Fermi velocity and density of states near the Fermi level for a set of crystals that contain palladium

The following 17 crystals that contain palladium were calculated with PBE in SIESTA 5.4.2, and the table gives their Fermi velocity and density of states near the Fermi level. Mean atomic masses follow from the formula of each crystal and are not results of the calculations.

| crystal | structure | mean Fermi velocity (×10⁵ m/s) | DOS within 0.2 eV of the Fermi level (states/eV per atom) | mean atomic mass (u) |
|---|---|---|---|---|
| LiZnPd2 | Heusler | 10.4 | 0.2 | 71.3 |
| Mg2AgPd | P4/mmm | 10.0 | 0.3 | 65.7 |
| Au3Pd | Cu3Au type | 8.7 | 0.4 | 174.3 |
| PdBi | NiAs type | 8.5 | 0.5 | 157.7 |
| InPdSn | P3m1 | 8.4 | 0.4 | 113.3 |
| AgAu2Pd | P-6m2 | 8.2 | 0.4 | 152.1 |
| PdSb | NiAs type | 7.9 | 0.5 | 114.1 |
| Mg2PdPt | C2/m | 7.4 | 0.4 | 87.5 |
| LiPd2Ge | Heusler | 7.1 | 0.5 | 73.1 |
| ScInPd2 | Heusler | 6.4 | 0.5 | 93.2 |
| NiPdBi2 | P-3m1 | 6.3 | 0.6 | 145.8 |
| CoPdSi2 | P4/mmm | 4.0 | 0.7 | 55.4 |
| PdIr | R-3m | 3.9 | 1.3 | 149.3 |
| MnCoCuPd | Pmm2 | 3.1 | 0.8 | 71.0 |
| PdPt | C2/m | 2.8 | 2.0 | 150.8 |
| FePd | CsCl type | 2.8 | 1.4 | 81.1 |
| Ni2PdPt | Pmmm | 2.5 | 1.5 | 104.7 |

In this table the density of states near the Fermi level is highest for PdPt and lowest for LiZnPd2, with values of 2.0 states/eV per atom and 0.2 states/eV per atom. A higher Fermi velocity mostly goes with a lower density of states near the Fermi level in this set. The tendency does not hold for PdBi compared with Mg2PdPt. With a higher Fermi velocity (8.5 ×10⁵ m/s, against 7.4 ×10⁵ m/s for Mg2PdPt), PdBi has a higher density of states near the Fermi level, 0.5 states/eV per atom against 0.4 states/eV per atom.